The table below lists work function and density of states near the Fermi level for 7 films with (010) faces that contain germanium, calculated with r2SCAN+SOC in the unnamed plane-wave code. The input structures are PBEsol-relaxed.

```
crystal                crystal structure                     film  work function (eV)  DOS within 0.2 eV of the Fermi level (states/eV per atom)
W2Si3Ge(010)                        Cmmm                    7.9 Å                 4.5                                                      0.470
La3Sc2Pt10Si5Ge5(010)                  –  11 Å, Sc at the surface                 4.6                                                      0.459
La3Lu2Pt10Si5Ge5(010)                  –  11 Å, Lu at the surface                 4.5                                                      0.443
LaPt2SiGe(010)                         –  11 Å, La at the surface                 4.1                                                      0.403
ZrPtGe2(010)                      Pmn2_1                   12.4 Å                 3.8                                                      0.381
W3Si5Ge(010)                        Fmm2                   20.5 Å                 4.2                                                      0.291
PtIrSiGe(010)                     Pmc2_1                   12.2 Å                 4.9                                                      0.189
```

Work function ranges from 3.8 eV for ZrPtGe2(010) to 4.9 eV for PtIrSiGe(010). I see no consistent connection between work function and density of states near the Fermi level in these data.